This table holds calculated effective electron masses for 12 crystals that contain lead. The method was LAK, run in VASP. The geometries were not relaxed in these runs. They had been relaxed with r2SCAN before. Unlike the other columns, the mean atomic mass is fixed by the formula. It was not calculated.

```
crystal      structure  electron mass (mₑ)  mean atomic mass (u)
HfSi3PbO9        P-6c2                1.53                  43.9
Ba4Sn5PbO15     P4/mmm                0.24                  63.6
PbSb2S3O3           Cm                0.77                  66.1
PbZrO3            Amm2                0.36                  69.3
Zr2Pb3O7        I4/mmm                0.45                  76.3
TaInPb2O6         I4/m                0.33                  80.6
LaTaPb2O6         C2/m                0.39                  83.0
HfPbO3            Amm2                0.35                  86.7
ZnPb2S3           Immm                0.27                  96.0
SnPb4Se2S3        I4mm                0.22                 120.2
CsPbI3          P4/mbm                0.21                 144.2
Hg2PbTe2Se          Cm                0.19                 157.1
```

Where the mean atomic mass is higher, the effective electron mass is mostly smaller. LaTaPb2O6 and Ba4Sn5PbO15 break the tendency. With 83.0 u, the mean atomic mass of LaTaPb2O6 is higher than the 63.6 u of Ba4Sn5PbO15. Its effective electron mass, 0.39 mₑ, is larger than the 0.24 mₑ of Ba4Sn5PbO15. The effective electron mass is largest for HfSi3PbO9 and smallest for Hg2PbTe2Se. The values are 1.53 mₑ and 0.19 mₑ.